Crystals that contain boron, with calculated band gap and effective electron mass

The table below gives band gap and effective electron mass for 9 crystals that contain boron, calculated with r2SCAN using VASP 6.6.1. The crystal structures were relaxed beforehand with a different method, rev-vdW-DF2. The mean atomic mass in the table is not a result of the calculations. It follows directly from the formula.

```
crystal            band gap (eV)  electron mass (mₑ)  mean atomic mass (u)
BN (Fmm2)                  3.910               0.464                    12
BN (P6_3/mmc)              4.148               0.543                    12
AlB5P2N4 (P3m1)            0.896               0.802                    17
B2PN (Pmm2)                1.538               0.659                    17
AlGaB2N4 (Pmm2)            3.046               0.543                    22
Al2GaBN4 (Pmm2)            2.362               0.345                    24
Al2B2AsN3 (P-6m2)          0.819               0.184                    24
AlGaBN3 (Cm)               2.713               0.352                    25
Ga2B2AsN3 (P-6m2)          0.891               0.208                    35
```

Of the crystals listed, AlB5P2N4 has the largest effective electron mass (0.802 mₑ) and Al2B2AsN3 the smallest (0.184 mₑ). Across the table, a larger effective electron mass tends to go with a lower mean atomic mass. AlB5P2N4 and BN (Fmm2) go against this tendency. AlB5P2N4 has the larger effective electron mass of the two (0.802 mₑ against 0.464 mₑ), yet its mean atomic mass (17 u) is higher than that of BN (Fmm2) (12 u).